### Net spin moments per atom across a set of crystals that contain oxygen

The table below lists the calculated net spin moments per atom of 15 crystals that contain oxygen, obtained with r2SCAN in VASP. The geometries were taken from an earlier relaxation carried out with PBE+U. Only the mean atomic mass is not computed here. It is fixed by the formula of each crystal.

```
crystal,structure,net moment per atom (μB),mean atomic mass (u)
Ca4Ni6O13,Fmm2,0.00,31.32
Cr2Pb3O7,Cmc2_1,0.00,69.80
Mn3O2F4,P4_2/mnm,1.44,30.31
YCr3AgO8,P3m1,0.46,36.98
Mn3Cu3O8,R-3m,0.75,34.53
BaCrSi2O7,Cmcm,0.18,32.50
La2Mn2GeO9,C2/m,0.43,43.17
V2CrAg3O6,C2/m,0.00,47.79
Mg2Cr3AlO8,C2/m,0.21,25.68
NaTi2Cr6O13,R-3,0.86,29.03
FeAgS2O8,C2/m,0.00,29.65
MgAl2Ni2O7,C2/c,0.00,25.64
V2O3F,C2/m,0.50,28.15
NaCoBiO4,P4_322,0.22,50.70
MnBi3O6,P31c,0.40,77.79
```

For these crystals, the mean atomic mass and the net spin moment per atom appear to vary independently of each other. The mean net spin moment per atom is 0.76 μB among the 4 crystals that contain manganese and 0.22 μB among the rest.